Calculated density and volume per atom for crystals that contain potassium

For 9 crystals that contain potassium, we compute the density and volume per atom with MACE-MPA-0+D3(BJ), using MACE, and collect the results in the table below. We do not calculate the mean atomic mass. We take it from the formula of each crystal.

| crystal | structure | density (g/cm³) | mean atomic mass (u) | volume per atom (Å³) |
|---|---|---|---|---|
| K2SnBr6 | Fm-3m | 3.845 | 75.15 | 32.45 |
| KTaAlBiO6 | P4mm | 7.610 | 55.20 | 12.04 |
| K2TaNbO6 | Pm | 5.688 | 44.80 | 13.08 |
| K3BrCl2 | P-6m2 | 2.272 | 44.68 | 32.66 |
| K2CuBiBr6 | Fm-3m | 4.256 | 83.01 | 32.39 |
| K2CuBiCl6 | Fm-3m | 3.356 | 56.34 | 27.88 |
| KTaO3 | R-3 | 5.783 | 53.61 | 15.39 |
| K2Sn2O3 | R-3m | 3.943 | 51.94 | 21.88 |
| K2CuBiI6 | Fm-3m | 4.623 | 111.21 | 39.95 |

The largest volume per atom we find is that of K2CuBiI6, 39.95 Å³, and the smallest volume per atom is that of KTaAlBiO6, 12.04 Å³. The density and the volume per atom mostly move in opposite directions: a higher density usually comes with a smaller volume per atom. The trend breaks for K2CuBiI6 and K2CuBiCl6. Although the density of K2CuBiI6 is higher (4.623 g/cm³, compared with 3.356 g/cm³ for K2CuBiCl6), the volume per atom of K2CuBiI6 is larger (39.95 Å³, compared with 27.88 Å³). Why is K2CuBiI6 denser than K2CuBiCl6 when its volume per atom is larger? Its atoms weigh 111.21 u on average, while those of K2CuBiCl6 weigh 56.34 u. With density given by mean atomic mass over volume per atom, the heavier atoms outweigh the larger volume. Taking the 3 crystals that contain tantalum as one group, we obtain a mean volume per atom of 13.50 Å³. The other crystals give 31.20 Å³.